The data cover 17 crystals that contain arsenic. Their bulk modulus and volume per atom were computed in UPET at the PET-MAD-S 1.6 level.

```
crystal      structure  bulk modulus (GPa)  volume per atom (Å³)
InSbAsP           Pmm2                  35                 24.13
Ga2In3Sb4As         Cm                  46                 31.07
GaIn4Sb3As2       Imm2                  48                 30.89
Al5In2Sb6As         Cm                  50                 29.87
Ca2Mg4As3N          Cm                  50                 21.00
Ga3InSb2As2       P3m1                  52                 27.28
Ga3SbAs2          Imm2                  58                 24.71
Ga3InAs4         P-43m                  60                 24.21
AlGaInAs3         P3m1                  62                 24.70
MgGa2As2          R-3m                  64                 21.19
AlGaInAs2P          Cc                  66                 23.68
Al12SbAs8P3         Cm                  68                 22.80
Ga4AsP3          P-43m                  73                 20.85
Al2GaBAs4         P3m1                  78                 20.59
La5AsN4           C2/m                  85                 20.14
Ga3As2N         Cmc2_1                  91                 18.15
AlGa2AsN4           Pm                 150                 11.82
```

In most cases, the crystal with the larger volume per atom has the lower bulk modulus. Some pairs break this pattern. AlGaInAs3 and Ca2Mg4As3N form an exception. The volume per atom of AlGaInAs3 is 24.70 Å³, against 21.00 Å³ for Ca2Mg4As3N. The bulk modulus of AlGaInAs3 is 62 GPa, which is higher than the 50 GPa of Ca2Mg4As3N. Ga3InSb2As2 and InSbAsP form one more exception. With 27.28 Å³, Ga3InSb2As2 has a larger volume per atom than InSbAsP with 24.13 Å³. Even so, Ga3InSb2As2 has a higher bulk modulus, at 52 GPa against 35 GPa. Among the crystals, 4 contain nitrogen. Their mean bulk modulus is 94 GPa, against 58 GPa for the rest.